Table of calculated change in volume per atom and distance to the site's neighbours: point defects in crystals that contain silicon

The table reports change in volume per atom and distance to the site's neighbours for 11 point defects in crystals that contain silicon. These values were not measured but calculated, with CHGNet 0.3.0 in the chgnet package.

| crystal | crystal structure | defect | change in volume (%) | mean distance to neighbours (Å) |
|---|---|---|---|---|
| TiSi2 | Cmcm | 4.17% Ga, +1.5% biaxial strain in the (010) plane | 0.43 | 2.667 |
| TiSi | Pnma | 12.5% Ta | 0.34 | 2.636 |
| TiPtSi | half-Heusler | Au-doped, cell of 24 atoms | 0.40 | 2.622 |
| Co2NiSi6 | I4/mmm | Zn-doped, cell of 36 atoms | 0.72 | 2.426 |
| Si2N2O | Cmc2_1 | Cl-doped, cell of 30 atoms | 2.85 | 2.236 |
| NbSi2C3 | I-4m2 | Ta-doped, cell of 30 atoms | -0.19 | 2.093 |
| Si4GeSnC2 | Pm | As-doped, cell of 32 atoms | -0.24 | 2.007 |
| SiGeO4 | Cmmm | 25% Sb | 6.34 | 1.982 |
| Si3GeO8 | C2/m | 16.7% Al | 1.74 | 1.890 |
| Si3Ge2SnN8 | Pm | Cr-doped, cell of 28 atoms | 0.08 | 1.852 |
| SiSn3C4 | Amm2 | 25% B | -1.92 | 1.744 |

For the crystals considered here, change in volume per atom and distance to the site's neighbours vary largely independently of each other. Values of the distance to the site's neighbours range from 1.744 Å for SiSn3C4 with 25% B to 2.667 Å for TiSi2 with 4.17% Ga.